# Calculated electron affinity, ionisation energy and band gap for films that contain aluminium

Here are 10 films that contain aluminium with their electron affinity, ionisation energy and band gap, calculated with BLYP using SIESTA. Relaxation of the structures was done earlier, with PBEsol.

\begin{tabular}{lrrrrr}
\hline
crystal & crystal structure & film & electron affinity (eV) & ionisation energy (eV) & band gap (eV) \\
\hline
Y3Al3Se2O7(11-20) & – & 8 Å, Se at the surface & 4.1 & 6.714 & 2.65 \\
Y3Al3S2O7(11-20) & – & 8 Å, S at the surface & 3.9 & 7.031 & 3.10 \\
GaAlAs2(11-20) & R3m & 16.0 Å & 3.7 & 4.812 & 1.14 \\
Al3As2P(100) & I-4m2 & 4.0 Å & 3.1 & 5.252 & 2.10 \\
Sc2AlInN4(010) & Cm & 7.8 Å & 3.0 & 3.501 & 0.49 \\
Al4C3(11-20) & R-3m & 6.7 Å & 2.8 & 4.346 & 1.53 \\
ScAlN2(010) & C2/m & 7.6 Å & 2.6 & 3.315 & 0.71 \\
AlGaO3(0001) & R-3 & 17.7 Å & 2.6 & 6.463 & 3.90 \\
Sc3AlN4(010) & C2/m & 7.7 Å & 2.3 & 2.889 & 0.60 \\
YAlO3(11-20) & – & 8 Å, O at the surface & 2.0 & 6.181 & 4.17 \\
\hline
\end{tabular}

- YAlO3(11-20) has the largest band gap in the table, at 4.17 eV, and Sc2AlInN4(010) the smallest, at 0.49 eV.
- Crystals with a higher ionisation energy mostly have a larger band gap as well, though not in every case.
- Y3Al3Se2O7(11-20) and YAlO3(11-20) go the other way. The ionisation energy is 6.714 eV for Y3Al3Se2O7(11-20) and 6.181 eV for YAlO3(11-20), so higher for Y3Al3Se2O7(11-20), but the band gap of Y3Al3Se2O7(11-20) is smaller, 2.65 eV against 4.17 eV.
- Taking the 4 crystals that contain oxygen, the mean band gap is 3.46 eV, against 1.09 eV for the rest.